In what follows, 12 films that contain phosphorus are compared by their minimum direct gap, ionisation energy and electron affinity, all calculated with LDA in SIESTA 5.4.2. Structural relaxation preceded these calculations and was done with PBEsol.

| crystal | crystal structure | film | minimum direct gap (eV) | ionisation energy (eV) | electron affinity (eV) |
|---|---|---|---|---|---|
| AlGa4As3P2(100) | I-4m2 | 7.9 Å | 1.43 | 5.294 | 4.265 |
| In5As3P2(11-20) | R3m | 4.2 Å | 1.84 | 5.365 | 3.724 |
| NaPN2(110) | I-42d | 8.8 Å | 2.85 | 5.378 | 2.526 |
| AlGa4P5(11-20) | R3m | 7.7 Å | 1.54 | 5.450 | 4.326 |
| Al2AsP(11-20) | R3m | 17.8 Å | 1.37 | 5.514 | 4.596 |
| Ga4InP5(11-20) | R3m | 3.9 Å | 1.98 | 5.576 | 3.798 |
| AlGa2In2P5(11-20) | R3m | 4.0 Å | 2.07 | 5.620 | 3.753 |
| PtP2(001) | Pa-3 | 5.7 Å | 0.49 | 5.652 | 5.168 |
| Al2GaP3(100) | I-4m2 | 7.7 Å | 1.65 | 5.675 | 4.451 |
| Al2GaAs2P(11-20) | P3m1 | 4.0 Å | 2.01 | 5.700 | 3.816 |
| Al3In2AsP4(11-20) | R3m | 4.0 Å | 2.11 | 5.734 | 3.749 |
| ZnGeP2(110) | I-42d | 3.8 Å | 1.32 | 5.747 | 4.469 |

- At the top of the range in electron affinity stands PtP2(001) with 5.168 eV, while NaPN2(110), with 2.526 eV, sits at the bottom.
- Broadly, the minimum direct gap and the electron affinity move in opposite directions, with some exceptions.
- For AlGa2In2P5(11-20), the minimum direct gap of 2.07 eV exceeds the 1.84 eV of In5As3P2(11-20), yet its electron affinity is larger, 3.753 eV against 3.724 eV, contrary to the trend.